Crystals that contain scandium: density of states near the Fermi level, density, volume per atom and formation energy

Calculations with LDA in CP2K 2026.2 gave the density of states near the Fermi level, density, volume per atom and formation energy of the 11 crystals that contain scandium listed here.

```json
[
  {"crystal": "ScNi2Sb", "structure": "Heusler", "DOS within 0.2 eV of the Fermi level (states/eV per atom)": 0.5, "density (g/cm³)": 8.307, "volume per atom (Å³)": 14.20, "formation energy (eV/atom)": -0.57},
  {"crystal": "ScGaGe2Te5", "structure": "R3m", "DOS within 0.2 eV of the Fermi level (states/eV per atom)": 0.4, "density (g/cm³)": 6.186, "volume per atom (Å³)": 26.78, "formation energy (eV/atom)": -0.42},
  {"crystal": "ScBSb2", "structure": "Pmma", "DOS within 0.2 eV of the Fermi level (states/eV per atom)": 0.8, "density (g/cm³)": 5.965, "volume per atom (Å³)": 20.83, "formation energy (eV/atom)": 0.23},
  {"crystal": "Sc6VTe2", "structure": "P-62m", "DOS within 0.2 eV of the Fermi level (states/eV per atom)": 0.8, "density (g/cm³)": 5.029, "volume per atom (Å³)": 21.13, "formation energy (eV/atom)": -0.62},
  {"crystal": "ScInP2", "structure": "P4/mmm", "DOS within 0.2 eV of the Fermi level (states/eV per atom)": 0.3, "density (g/cm³)": 4.809, "volume per atom (Å³)": 19.14, "formation energy (eV/atom)": -0.72},
  {"crystal": "Sc2GeTe2S2", "structure": "R3m", "DOS within 0.2 eV of the Fermi level (states/eV per atom)": 0.8, "density (g/cm³)": 4.598, "volume per atom (Å³)": 24.86, "formation energy (eV/atom)": -0.57},
  {"crystal": "ScN", "structure": "rock salt", "DOS within 0.2 eV of the Fermi level (states/eV per atom)": 0.0, "density (g/cm³)": 4.502, "volume per atom (Å³)": 10.87, "formation energy (eV/atom)": -2.41},
  {"crystal": "ScCuAsCl", "structure": "R3m", "DOS within 0.2 eV of the Fermi level (states/eV per atom)": 0.9, "density (g/cm³)": 4.293, "volume per atom (Å³)": 21.16, "formation energy (eV/atom)": -0.77},
  {"crystal": "ScSe", "structure": "wurtzite", "DOS within 0.2 eV of the Fermi level (states/eV per atom)": 1.7, "density (g/cm³)": 4.067, "volume per atom (Å³)": 25.30, "formation energy (eV/atom)": -1.25},
  {"crystal": "ScSe", "structure": "zinc blende", "DOS within 0.2 eV of the Fermi level (states/eV per atom)": 0.6, "density (g/cm³)": 3.997, "volume per atom (Å³)": 25.74, "formation energy (eV/atom)": -1.33},
  {"crystal": "ScP", "structure": "rock salt", "DOS within 0.2 eV of the Fermi level (states/eV per atom)": 0.1, "density (g/cm³)": 3.576, "volume per atom (Å³)": 17.63, "formation energy (eV/atom)": -1.63}
]
```

Crystals with a higher density tended to have a higher formation energy as well. Not every crystal followed this tendency. ScNi2Sb, with a density of 8.307 g/cm³, had a higher density than ScBSb2 (5.965 g/cm³), yet its formation energy of -0.57 eV/atom was lower than the 0.23 eV/atom of ScBSb2. No crystal in the table exceeded ScBSb2 in formation energy, which came to 0.23 eV/atom, and none fell below ScN, at -2.41 eV/atom.